## Crystals of space group Cm: Debye temperature and Young's modulus

This table covers 9 crystals of space group Cm. It gives their Debye temperature and Young's modulus, calculated with MACE-MPA-0. The program was MACE 0.3.16.

```json
[
  {"crystal": "Si4GeSn2PbO16", "elastic Debye temperature (K)": 655, "Young's modulus (GPa)": 279.6},
  {"crystal": "ScGa5N6", "elastic Debye temperature (K)": 564, "Young's modulus (GPa)": 211.5},
  {"crystal": "Ga3InN4", "elastic Debye temperature (K)": 521, "Young's modulus (GPa)": 210.4},
  {"crystal": "LuYO3", "elastic Debye temperature (K)": 377, "Young's modulus (GPa)": 145.6},
  {"crystal": "AlGa3P2N2", "elastic Debye temperature (K)": 410, "Young's modulus (GPa)": 106.5},
  {"crystal": "Li3AlGa2O6", "elastic Debye temperature (K)": 506, "Young's modulus (GPa)": 105.8},
  {"crystal": "MnZn5O6", "elastic Debye temperature (K)": 376, "Young's modulus (GPa)": 97.7},
  {"crystal": "YGaN2", "elastic Debye temperature (K)": 355, "Young's modulus (GPa)": 95.8},
  {"crystal": "Al2InAs3", "elastic Debye temperature (K)": 296, "Young's modulus (GPa)": 77.0}
]
```

The Young's modulus is highest for Si4GeSn2PbO16, 279.6 GPa, and lowest for Al2InAs3, 77.0 GPa. In most cases a higher Young's modulus goes with a higher Debye temperature. This is a tendency, not a law. An exception: LuYO3 has a higher Young's modulus than Li3AlGa2O6 (145.6 GPa against 105.8 GPa). Its Debye temperature is lower all the same (377 K against 506 K). Split the table. The 3 crystals that contain aluminium average 96.4 GPa in Young's modulus. The others average 173.4 GPa.